Using UPET 0.3.1 with PET-OMAD-S+D3(BJ), we computed transverse speed of sound and bulk modulus for 7 crystals that contain nitrogen. The values follow.

```
crystal,structure,transverse speed of sound (km/s),bulk modulus (GPa)
LuInN2,I4_1/amd,3.39,188.67
ScGa2In3N6,C2/m,3.68,207.54
Sc4AlInN6,C2/m,5.21,209.35
ScAlN2,P4/mmm,6.71,223.35
AlN,NiAs type,7.05,259.59
GaAlN2,R-3m,5.34,269.79
BN,zinc blende,9.81,371.92
```

Crystals whose transverse speed of sound is higher tend to have a higher bulk modulus as well. An exception: ScAlN2 has the higher transverse speed of sound (6.71 km/s against 5.34 km/s for GaAlN2) but a lower bulk modulus (223.35 GPa against 269.79 GPa). The highest bulk modulus belongs to BN (371.92 GPa), the lowest to LuInN2 (188.67 GPa). Mean bulk modulus: 201.85 GPa for the 3 crystals that contain indium, 281.16 GPa for the others.